The table lists the substitution energy and density of states near the Fermi level of 12 point defects in crystals that contain indium, calculated with PBE in VASP.

```
crystal     crystal structure                      defect  substitution energy (eV)  DOS within 0.4 eV of the Fermi level (states/eV per atom)
LaIn3              Cu3Au type  Ca-doped, cell of 32 atoms                       0.8                                                      0.477
GaInP2                   C2/m  Te-doped, cell of 36 atoms                      −0.2                                                      0.446
In2Pt            antifluorite  Al-doped, cell of 24 atoms                      −0.3                                                      0.430
InBi                   P4/nmm  Pb-doped, cell of 32 atoms                       0.1                                                      0.398
In3Ni2                  P-3m1  Sn-doped, cell of 30 atoms                      −0.1                                                      0.350
InAg6Sn                  Pmm2  Ge-doped, cell of 32 atoms                       0.2                                                      0.308
InPt5P                 P4/mmm  Zn-doped, cell of 28 atoms                       0.1                                                      0.265
Ca2InN                   Cmcm   O-doped, cell of 32 atoms                      −4.3                                                      0.242
InAg3O2                  R-3m  Mg-doped, cell of 24 atoms                      −1.7                                                      0.166
AlIn2Sb2As               P3m1  Sn-doped, cell of 24 atoms                       0.4                                                      0.128
Ga2InBP4                 P3m1  Sn-doped, cell of 32 atoms                       0.5                                                      0.093
Al2In6AsN7                 Cm  Mg-doped, cell of 32 atoms                      −1.5                                                      0.042
```

No tendency connects the substitution energy with the density of states near the Fermi level among these crystals. Each defect is neutral, and its energy is stated for exchange of atoms with the pure elements.